### Computed longitudinal speed of sound, formation energy and mean nearest-neighbour distance in crystals that contain tantalum

The table below lists the longitudinal speed of sound, formation energy and mean nearest-neighbour distance of 17 crystals that contain tantalum. I calculated all values with PET-MAD-S 1.6 in UPET 0.3.1.

| crystal | structure | longitudinal speed of sound (km/s) | formation energy (eV/atom) | mean nearest-neighbour distance (Å) |
|---|---|---|---|---|
| Ti2Ta2NbVSi12 | C2 | 7.3 | -0.4925 | 2.5314 |
| TiTaCN | Cm | 6.8 | -1.2739 | 2.1482 |
| TaNb3WC5 | R3m | 6.5 | -0.5258 | 2.2197 |
| Ta2NbN3 | P-6 | 6.4 | -1.2985 | 2.0734 |
| TaNb3P4 | C2 | 6.3 | -1.0838 | 2.5373 |
| Hf4Ta2NbC7 | C2/m | 6.0 | -0.9792 | 2.2588 |
| TaNb3As2P2 | Pmm2 | 5.9 | -0.9034 | 2.5656 |
| TiTa3C3 | R3m | 5.8 | -0.7951 | 2.1656 |
| TaAlRu2 | Heusler | 5.7 | -0.8270 | 2.6625 |
| Ta2NbGe6 | C222 | 5.4 | -0.2382 | 2.6547 |
| TaNbSi2 | P4/mmm | 5.3 | -0.1644 | 2.5559 |
| Ta8CN7 | Pm | 5.1 | -0.8696 | 2.0087 |
| ZrHfTa2Si2 | Fmm2 | 5.0 | -0.7084 | 2.6615 |
| TiTaAlRu | P4mm | 4.9 | -0.3716 | 2.6929 |
| ZrTaV4 | Pmma | 4.9 | -0.0206 | 2.6552 |
| Ta2Cl | C2/m | 3.9 | -0.2168 | 2.6170 |
| TaNb6 | I4/mmm | 3.6 | -0.0012 | 2.8696 |

- I see a tendency for formation energy and longitudinal speed of sound to move in opposite directions, with some exceptions.
- There are exceptions, such as Ti2Ta2NbVSi12 and TaNb3As2P2: Ti2Ta2NbVSi12 has the higher formation energy (-0.4925 eV/atom against -0.9034 eV/atom), yet its longitudinal speed of sound is higher (7.3 km/s against 5.9 km/s).
- Another pair that breaks the pattern is TaNb3WC5 and Ta8CN7. Of the two, TaNb3WC5 has the higher formation energy (-0.5258 eV/atom against -0.8696 eV/atom), but its longitudinal speed of sound of 6.5 km/s is higher than the 5.1 km/s found for Ta8CN7.